# Calculated minimum direct gap and ionisation energy for films with (110) faces

Scope: 12 films with (110) faces. Quantities: minimum direct gap and ionisation energy. All were calculated with PBE in VASP 6.6.1.

```
crystal,crystal structure,film,minimum direct gap (eV),ionisation energy (eV)
C(110),diamond,"12.6 Å, H-capped",2.1,3.0
NaLaO2(110),I4_1/amd,6.8 Å,2.0,3.7
BaTe(110),rock salt,22.6 Å,1.3,4.0
Sn4PbTe5(110),I4/mmm,9.7 Å,0.4,4.3
LiCdAs(110),half-Heusler,4.5 Å,1.0,4.3
MgO(110),rock salt,13.5 Å,2.1,4.7
CsKF2(110),P4/mmm,8.8 Å,4.4,5.2
Ba2ZnMoO6(110),Fm-3m,11.6 Å,2.0,5.4
NaAgSe(110),–,"10 Å, Ag at the surface",0.6,5.5
Ga2Ag2TeS3(110),–,"8 Å, Te at the surface",1.7,5.5
MgZnCd2S2O2(110),Amm2,8.7 Å,1.3,5.6
ZnSe(110),–,"12 Å, Se at the surface",1.6,5.7
```

The minimum direct gap ranges from 0.4 eV for Sn4PbTe5(110) to 4.4 eV for CsKF2(110). There is no clear trend between the minimum direct gap and the ionisation energy here.